### Crystals of two elements: density of states near the Fermi level and mean nearest-neighbour distance

We report calculated density of states near the Fermi level and mean nearest-neighbour distance for 9 crystals of two elements. Calculations used PBEsol in GPAW. The mean atomic mass is not a calculated quantity. It follows directly from the chemical formula.

```
crystal              mean atomic mass (u)  DOS within 0.2 eV of the Fermi level (states/eV per atom)  mean nearest-neighbour distance (Å)
CePt (R-3m)                           168                                                       1.61                               2.9115
Al3Cu (Cu3Au type)                     36                                                       0.35                               2.7579
CoAs2 (Pnnm)                           70                                                       0.31                               2.3230
InNi2 (P6_3/mmc)                       77                                                       0.68                               2.4937
LaPt2 (cubic Laves)                   176                                                       0.38                               2.8987
LiGe (Immm)                            40                                                       0.18                               2.4667
Cu5Ir (R-3m)                           85                                                       0.63                               2.3860
Si7C3 (Imm2)                           23                                                       0.16                               1.9988
ZrTa2 (I4/mmm)                        151                                                       1.28                               2.8449
```

- Crystals with a larger mean nearest-neighbour distance tend to have a higher density of states near the Fermi level.
- Compared with Cu5Ir, Al3Cu has a larger mean nearest-neighbour distance (2.7579 Å against 2.3860 Å), while its density of states near the Fermi level is lower (0.35 states/eV per atom against 0.63 states/eV per atom).
- Despite similar mean nearest-neighbour distance (2.9115 Å for CePt, 2.8987 Å for LaPt2), the density of states near the Fermi level differs markedly: 1.61 states/eV per atom against 0.38 states/eV per atom.
- CePt has the largest mean nearest-neighbour distance in the table (2.9115 Å), and Si7C3 has the smallest mean nearest-neighbour distance (1.9988 Å).